Table of formation energy and mean nearest-neighbour distance for crystals that contain phosphorus

The table below lists the formation energy and mean nearest-neighbour distance of 10 crystals that contain phosphorus, calculated with r2SCAN in the unnamed code.

```
crystal            formation energy (eV/atom)  mean nearest-neighbour distance (Å)
K4PI (R-3m)                            −0.815                               3.2692
K4PCl (R-3m)                           −0.906                               3.2010
ThPS (P4/nmm)                          −1.783                               2.8914
YP2 (Pnma)                             −1.061                               2.6333
TaP (WC type)                          −1.021                               2.5324
GaIn2AsP2 (Imm2)                       −0.410                               2.4449
Ga5InP6 (Cm)                           −0.489                               2.3709
GaBP2 (P-3m1)                           0.268                               2.1938
AlIn6BP6N2 (Imm2)                      −0.228                               2.1650
Ga3InAsPN2 (Cm)                        −0.276                               2.0974
```

Where the formation energy is higher, the mean nearest-neighbour distance is mostly smaller. For K4PI (formation energy −0.815 eV/atom, mean nearest-neighbour distance 3.2692 Å) and YP2 (formation energy −1.061 eV/atom, mean nearest-neighbour distance 2.6333 Å), the tendency fails: the higher formation energy belongs to K4PI, yet its mean nearest-neighbour distance is larger. Averaged over the 4 crystals that contain gallium, the formation energy is −0.227 eV/atom, compared with −0.969 eV/atom for the rest. GaBP2 shows the highest formation energy in the table (0.268 eV/atom), while the lowest belongs to ThPS (−1.783 eV/atom).